## How crystals of space group R-3m compare: density, volume per atom, formation energy and band gap

This table covers 11 crystals of space group R-3m. Its columns show the density, volume per atom, formation energy and band gap. Each value is the result of a calculation with PBE+D3, done in CP2K.

| crystal | density (g/cm³) | volume per atom (Å³) | formation energy (eV/atom) | band gap (eV) |
|---|---|---|---|---|
| Ag2SeS | 7.13 | 19.03 | -0.052 | 0.000 |
| LiZn | 4.32 | 13.91 | -0.166 | 0.000 |
| Ga2TeSe2 | 5.82 | 24.25 | -0.380 | 0.000 |
| LiSbTe2 | 5.66 | 28.18 | -0.474 | 0.483 |
| Al2TeSe2 | 4.77 | 23.62 | -0.658 | 0.000 |
| CdBr2 | 5.10 | 29.56 | -1.058 | 2.733 |
| Ba2In2HgO6 | 6.03 | 20.04 | -1.433 | 0.326 |
| Ba2Ga2HgO6 | 6.02 | 17.83 | -1.755 | 0.684 |
| CsRbCl2 | 2.86 | 41.92 | -2.153 | 4.713 |
| Ba2Al2HgO6 | 5.50 | 17.17 | -2.188 | 1.020 |
| LaAgO2 | 5.89 | 19.66 | -2.216 | 2.790 |

In most cases, the crystal with the larger band gap has the lower formation energy. Not every crystal fits. CdBr2 has a larger band gap than Ba2Ga2HgO6, 2.733 eV against 0.684 eV. Yet its formation energy is higher, -1.058 eV/atom against -1.755 eV/atom. Band gaps calculated with PBE+D3 are usually smaller than measured ones.